Comparing crystals with the fcc structure by Fermi velocity and density of states near the Fermi level

The table below lists the Fermi velocity and density of states near the Fermi level of 6 crystals with the fcc structure, all calculated with AM05 in Elk. For the geometry, an earlier relaxation with PBE was used.

| crystal | mean Fermi velocity (×10⁵ m/s) | DOS within 0.2 eV of the Fermi level (states/eV per atom) |
|---|---|---|
| Cu | 10.7 | 0.31 |
| Al | 14.3 | 0.41 |
| In | 13.7 | 0.49 |
| Co | 3.7 | 1.19 |
| Ti | 3.4 | 1.72 |
| Fe | 3.5 | 1.78 |

No crystal in the table exceeds the density of states near the Fermi level of Fe, at 1.78 states/eV per atom, and none falls below that of Cu, at 0.31 states/eV per atom. A higher density of states near the Fermi level mostly comes with a lower Fermi velocity. Al and Cu go against this trend. Al has the higher density of states near the Fermi level (0.41 states/eV per atom against 0.31 states/eV per atom), yet its Fermi velocity is higher, at 14.3 ×10⁵ m/s against 10.7 ×10⁵ m/s.